## Calculated interlayer binding energy, layer spacing and mean nearest-neighbour distance for sheets that contain tellurium

For 9 sheets that contain tellurium, the table gives the interlayer binding energy, layer spacing and mean nearest-neighbour distance. These values come from calculations with LDA, carried out in SIESTA 5.4.2.

```
crystal,form,binding energy of the two layers (J/m²),layer spacing (Å),mean nearest-neighbour distance (Å)
Bi2TeSe2,"parallel, Se over Se",0.13,10.6906,2.94
ScSbTe3,"turned 180°, Te over a deeper Te",0.27,10.1037,2.91
ScBiTeSe2,"parallel, Te over a deeper Se",0.31,9.6035,2.81
InTe,"parallel, Te over a hollow",0.22,8.5843,2.78
PtTe,"turned 180°, Te over Pt",0.61,6.8157,2.61
Cr2TeSe2,"parallel, Te over a deeper Se",0.39,8.8519,2.54
WTeS,"parallel, S over W",0.36,6.3756,2.51
CoTe2,"parallel, Te over Te",0.51,5.8811,2.51
Ga2TeSe,"turned 180°, Te over a hollow",0.19,7.9631,2.49
```

As a rule, though not a strict one, the crystals with a larger mean nearest-neighbour distance are also those with a larger layer spacing. One exception is WTeS compared with Ga2TeSe. Although the mean nearest-neighbour distance of WTeS is larger, at 2.51 Å against 2.49 Å, its layer spacing of 6.3756 Å is smaller than the 7.9631 Å of Ga2TeSe. No crystal in the table exceeds Bi2TeSe2 in layer spacing, which reaches 10.6906 Å there, and none falls below CoTe2, at 5.8811 Å. Averaged over the 4 crystals that contain selenium, the layer spacing comes to 9.2773 Å. For the remaining crystals the mean is 7.5521 Å.